**Crystals of space group P-62m: formation energy, shear modulus and density**

The table lists the formation energy, shear modulus and density of 10 crystals of space group P-62m, calculated with SevenNet-l3i5 in SevenNet.

| crystal | formation energy (eV/atom) | shear modulus (GPa) | density (g/cm³) |
|---|---|---|---|
| La3TiO6 | -3.214 | 17 | 4.532 |
| Mg4AsCl5 | -1.504 | 12 | 2.265 |
| Mg4AsBr5 | -1.260 | 9 | 3.205 |
| Mg4AsI5 | -0.921 | 7 | 3.731 |
| Zr3CuPd3Si2 | -0.822 | 43 | 7.831 |
| ZrHfFe2Si2 | -0.753 | 51 | 8.223 |
| Ti3Co3Si2Ge | -0.752 | 67 | 6.282 |
| Sc6GaTe2 | -0.740 | 24 | 4.809 |
| Ta3Co3SiGe2 | -0.460 | 68 | 11.801 |
| YGaTl | -0.409 | 12 | 8.322 |

A higher density is, for most entries, accompanied by a higher shear modulus. One exception concerns YGaTl and Ti3Co3Si2Ge. The density is higher for YGaTl (8.322 g/cm³) than for Ti3Co3Si2Ge (6.282 g/cm³), whereas the shear modulus is lower for YGaTl (12 GPa) than for Ti3Co3Si2Ge (67 GPa). Mg4AsI5 and Mg4AsCl5 form another such case. With 3.731 g/cm³, Mg4AsI5 has a higher density than Mg4AsCl5 with 2.265 g/cm³, but its shear modulus is lower, at 7 GPa against 12 GPa. Among these crystals, Ta3Co3SiGe2 has the highest shear modulus (68 GPa) and Mg4AsI5 the lowest shear modulus (7 GPa).